# A table of Fermi velocity, mean nearest-neighbour distance and density for crystals that contain copper

Below are the Fermi velocity, mean nearest-neighbour distance and density of 9 crystals that contain copper. None of these numbers comes from experiment. They were all calculated in CP2K at the PBE level.

```
crystal,structure,mean Fermi velocity (×10⁵ m/s),mean nearest-neighbour distance (Å),density (g/cm³)
TaCu,P4/mmm,5.016,2.77,13.4
CuRu,CsCl type,3.703,2.57,10.5
NiCu,I4_1/amd,1.932,2.53,8.8
NbCu,P4/mmm,5.418,2.77,8.5
AlCu2Ag,P2/m,9.313,2.70,7.5
MnCuSb,half-Heusler,6.011,2.66,6.9
ZnCuO2,P-4m2,2.294,1.99,5.5
MgCuO2,R-3m,1.315,2.14,5.0
CuF,zinc blende,1.108,2.12,4.7
```

Now compare density and mean nearest-neighbour distance. Crystals with a higher density mostly have a larger mean nearest-neighbour distance as well. This is a tendency, not a strict rule. The trend does not hold for every pair. Compare CuRu with NbCu. The density of CuRu is 10.5 g/cm³, that of NbCu is 8.5 g/cm³. But the mean nearest-neighbour distance of CuRu is smaller, at 2.57 Å against 2.77 Å. We see the same kind of exception for NiCu and AlCu2Ag. The density is higher for NiCu (8.8 g/cm³) than for AlCu2Ag (7.5 g/cm³). The mean nearest-neighbour distance does not follow. It is smaller for NiCu (2.53 Å) than for AlCu2Ag (2.70 Å).